Calculated change in volume per atom and density of states near the Fermi level of point defects in crystals that contain silver

Using PBEsol in VASP, change in volume per atom and density of states near the Fermi level were calculated for 8 point defects in crystals that contain silver, and the table gives the results.

| crystal | crystal structure | defect | change in volume (%) | DOS within 0.4 eV of the Fermi level (states/eV per atom) |
|---|---|---|---|---|
| Cu3Ag | P4/mmm | 16.7% Au, −2% biaxial strain in the (001) plane | 5.651 | 0.29 |
| Ag12Sn3Sb | Pmm2 | 8.33% Mg | 1.007 | 0.26 |
| AgAu | WC type | 5.56% Cd | 0.476 | 0.31 |
| ScAgGe | P-62m | As-doped, cell of 27 atoms | -0.015 | 0.28 |
| MgAg3 | I4/mmm | Li-doped, cell of 32 atoms | -0.656 | 0.28 |
| SrAg2 | Imma | 25% La | -1.243 | 0.50 |
| CuAgSn | I4/mmm | 10% Zn | -1.696 | 0.32 |
| LiAg3 | I4/mmm | 6.67% Ni | -2.428 | 0.33 |

A tendency is clear: where the change in volume per atom is larger, the density of states near the Fermi level is mostly lower. Against the trend, the density of states near the Fermi level of AgAu with 5.56% Cd (0.31 states/eV per atom) is higher than that of Li-doped MgAg3 (0.28 states/eV per atom), even though the change in volume per atom of AgAu with 5.56% Cd is larger, 0.476 % against -0.656 %. With 5.651 %, Cu3Ag with 16.7% Au has the largest change in volume per atom in the table, while LiAg3 with 6.67% Ni has the smallest, -2.428 %.